For 11 crystals that contain copper, the elastic constant C13, longitudinal speed of sound and product of resistivity and mean free path given below were obtained from r2SCAN calculations carried out in the unnamed plane-wave code.

```
crystal	structure	C13 (GPa)	longitudinal speed of sound (km/s)	resistivity × mean free path (×10⁻¹⁶ Ω m²)
Al3NiCu	P3m1	59	7.3	15.0
Al3CoCu	P3m1	62	7.3	15.5
GaCuAg	P3m1	74	4.0	7.9
AlCu2Pt	P-3m1	108	4.9	9.1
AlCuIr	P3m1	115	5.1	10.7
CuAgRhIr	P3m1	120	4.7	7.8
Al2NiCu	P4/mmm	134	6.6	11.1
AlCu2Pt	I-4m2	170	4.8	9.1
Cu2PtW	P4/mmm	198	4.2	6.9
AlCuIrRu	P4mm	210	5.5	10.0
CuIr2W	P4/mmm	224	5.0	6.1
```

A higher longitudinal speed of sound is, for most entries, accompanied by a larger product of resistivity and mean free path. The trend does not hold for CuIr2W and GaCuAg. Although the longitudinal speed of sound of CuIr2W, 5.0 km/s, is higher than that of GaCuAg, 4.0 km/s, the product of resistivity and mean free path of CuIr2W (6.1 ×10⁻¹⁶ Ω m²) is smaller than that of GaCuAg (7.9 ×10⁻¹⁶ Ω m²). Among the entries, 7 crystals contain aluminium. Their mean product of resistivity and mean free path is 11.5 ×10⁻¹⁶ Ω m², against 7.2 ×10⁻¹⁶ Ω m² for the rest of the table.